## Maximum atomic spin moment and band gap of crystals that contain nickel

The values of maximum atomic spin moment and band gap below were calculated, not measured. They cover 7 crystals that contain nickel and were obtained with LDA+U in GPAW 26.7.0. Structure relaxation was done separately, with r2SCAN. The mean atomic mass comes directly from the formula, not from the calculations.

```
crystal,structure,max. spin moment of an atom (μB),band gap (eV),mean atomic mass (u)
MgFe4NiO8,R3m,4.195,1.203,31.03
Ba3Ta2NiO9,P-3m1,1.792,3.342,65.10
Sr2NiTeO6,I4/m,1.786,2.143,45.75
Sr2NiWO6,I4/m,1.781,2.795,51.38
Sr2NiSeO6,I4/m,1.778,0.931,40.89
Sr2NiMoO6,I4/m,1.772,2.007,42.59
NaNiO2,C2/m,1.041,0.494,28.42
```

The band gap ranges from 0.494 eV for NaNiO2 to 3.342 eV for Ba3Ta2NiO9. As a tendency, a higher mean atomic mass goes with a larger band gap. One exception involves Sr2NiSeO6 and MgFe4NiO8. Of the two, Sr2NiSeO6 has the higher mean atomic mass, 40.89 u to 31.03 u. Its band gap, at 0.931 eV, is smaller than the 1.203 eV of MgFe4NiO8.